## Results of a calculation of band gap, lattice parameter a, density and formation energy for crystals with the spinel structure that contain sulfur

We calculated the band gap, lattice parameter a, density and formation energy of 17 crystals with the spinel structure that contain sulfur with PBEsol as implemented in GPAW 26.7.0, and the table that follows reports the values obtained. With PBEsol, calculated band gaps tend to come out smaller than the measured values.

| crystal | band gap (eV) | a (Å) | density (g/cm³) | formation energy (eV/atom) |
|---|---|---|---|---|
| CaTi2S4 | 0.0 | 10.5957 | 2.95 | -1.462 |
| LiTi2S4 | 0.0 | 10.0440 | 3.03 | -1.416 |
| CaAl2S4 | 2.4 | 10.5139 | 2.54 | -1.304 |
| Ti2CuS4 | 0.0 | 9.8889 | 3.95 | -1.241 |
| Ti2FeS4 | 0.0 | 9.8795 | 3.85 | -1.136 |
| Al2CdS4 | 2.5 | 10.2512 | 3.63 | -1.019 |
| Al2HgS4 | 1.4 | 10.2872 | 4.67 | -0.899 |
| CaCo2S4 | 0.8 | 9.9926 | 3.81 | -0.768 |
| MgCo2S4 | 0.6 | 9.6778 | 3.96 | -0.727 |
| ZnIn2S4 | 1.3 | 10.5778 | 4.75 | -0.671 |
| In2CdS4 | 1.2 | 10.8346 | 4.91 | -0.651 |
| Ga2CdS4 | 1.4 | 10.3785 | 4.52 | -0.644 |
| Co2NiS4 | 0.0 | 9.2115 | 5.18 | -0.599 |
| FeCo2S4 | 0.0 | 9.1784 | 5.19 | -0.541 |
| Co2CuS4 | 0.0 | 9.3491 | 5.03 | -0.536 |
| FeNi2S4 | 0.0 | 9.2576 | 5.05 | -0.498 |
| In2NiS4 | 0.0 | 10.3721 | 4.96 | -0.449 |

At the upper end of the formation energy values stands In2NiS4 with -0.449 eV/atom, and at the lower end stands CaTi2S4 with -1.462 eV/atom. A general tendency emerges from the data, in that a higher formation energy is usually found in crystals with a higher density. One pair that departs from this trend is Co2NiS4 and In2NiS4. Although the density of Co2NiS4 is higher (5.18 g/cm³ compared with 4.96 g/cm³), its formation energy of -0.599 eV/atom is lower than the -0.449 eV/atom found for In2NiS4. Averaged over the 4 crystals that contain titanium, the formation energy comes to -1.314 eV/atom, compared with -0.716 eV/atom for the others. Ti2CuS4 and MgCo2S4 have nearly the same density, 3.95 g/cm³ and 3.96 g/cm³, but clearly different values of formation energy, namely -1.241 eV/atom and -0.727 eV/atom. In Al2CdS4 -1.019 eV/atom, Ga2CdS4 -0.644 eV/atom, In2CdS4 -0.651 eV/atom, where only one element changes from one member of its group to the next, the formation energy does not vary monotonically.